For 13 crystals that contain platinum, the shear modulus and transverse speed of sound were calculated with PET-OMat-S in UPET. The results are given in the following table.

```
crystal         structure  shear modulus (GPa)  transverse speed of sound (km/s)
SrCa5Li3Pt3            Cm                13.41                              1.76
Au7Pt               Fm-3m                15.92                              0.93
Pt2Bi3           P6_3/mmc                19.91                              1.23
PdPtGe                 Pm                35.90                              1.65
PtSn            NiAs type                38.92                              1.76
LaPd3Pt2           P6/mmm                48.48                              1.98
HfPtSi2            Pmn2_1                49.88                              2.09
Fe4Co2NiPt           C2/m                61.70                              2.45
HfPtSi       half-Heusler                74.32                              2.51
NiPt3W                 Cm                97.00                              2.27
NiPtW2               Pmm2                98.21                              2.36
TiPt3          Cu3Au type               102.91                              2.45
Mn2Fe3Pt3            Pmm2               108.47                              2.75
```

At 108.47 GPa, the shear modulus of Mn2Fe3Pt3 is the highest in this set. That of SrCa5Li3Pt3, at 13.41 GPa, is the lowest. As a rule, though not without exceptions, the crystals with the higher shear modulus are also those with the higher transverse speed of sound.

This does not hold for Pt2Bi3 and SrCa5Li3Pt3. The shear modulus is 19.91 GPa for Pt2Bi3 and 13.41 GPa for SrCa5Li3Pt3, whereas the transverse speed of sound is 1.23 km/s for Pt2Bi3 and 1.76 km/s for SrCa5Li3Pt3, so that the transverse speed of sound of Pt2Bi3 is lower. Separating the 3 crystals that contain nickel from the rest gives mean shear moduli of 85.64 GPa and 50.81 GPa, respectively.